**Crystals that contain palladium: elastic constant C33, elastic constant C12 and elastic constant C13**

For 13 crystals that contain palladium, the elastic constant C33, elastic constant C12 and elastic constant C13 were calculated with HSE06 using the unnamed plane-wave code, and the results are collected in the table below. No calculation was needed for the mean atomic mass, which is obtained from the formula.

| crystal | C33 (GPa) | C12 (GPa) | mean atomic mass (u) | C13 (GPa) |
|---|---|---|---|---|
| PdIrO2 (R-3m) | 428.03 | 137.5 | 83 | 173 |
| NiPd2Sn (P4/mmm) | 243.28 | 135.1 | 98 | 132 |
| AlPd3 (I4/mcm) | 251.89 | 100.7 | 87 | 131 |
| InAuPd2 (P4/mmm) | 198.27 | 110.2 | 131 | 126 |
| Zr3Al3Cu2Pd (P-62m) | 194.25 | 80.7 | 65 | 104 |
| PdPb (NiAs type) | 145.46 | 85.0 | 157 | 74 |
| In4CoPd (P4/mmm) | 136.57 | 69.0 | 104 | 69 |
| SrPdGe3 (I4mm) | 116.28 | 65.9 | 82 | 66 |
| SrCuPdGe2 (I-4m2) | 123.99 | 30.5 | 81 | 64 |
| Pd3Se2 (R32) | 152.38 | 91.8 | 95 | 56 |
| In4CuPd (P4/mmm) | 125.60 | 46.8 | 105 | 50 |
| Y3Zn2Pd (P4/mmm) | 101.84 | 51.1 | 84 | 47 |
| La2CuPd (P4/mmm) | 93.38 | 45.5 | 112 | 43 |

As the elastic constant C12 becomes higher, the elastic constant C33 mostly becomes higher too, with some exceptions. The trend does not hold everywhere. Compare SrPdGe3 and In4CuPd, with an elastic constant C12 of 65.9 GPa and 46.8 GPa respectively. Although SrPdGe3 has the higher elastic constant C12, its elastic constant C33 of 116.28 GPa is lower than the 125.60 GPa found for In4CuPd.

Although the elastic constant C12 of PdIrO2 (137.5 GPa) is almost equal to that of NiPd2Sn (135.1 GPa), their elastic constants C33 differ clearly, at 428.03 GPa and 243.28 GPa. At the top of the range for elastic constant C12 is PdIrO2, with 137.5 GPa. At the bottom is SrCuPdGe2, with 30.5 GPa.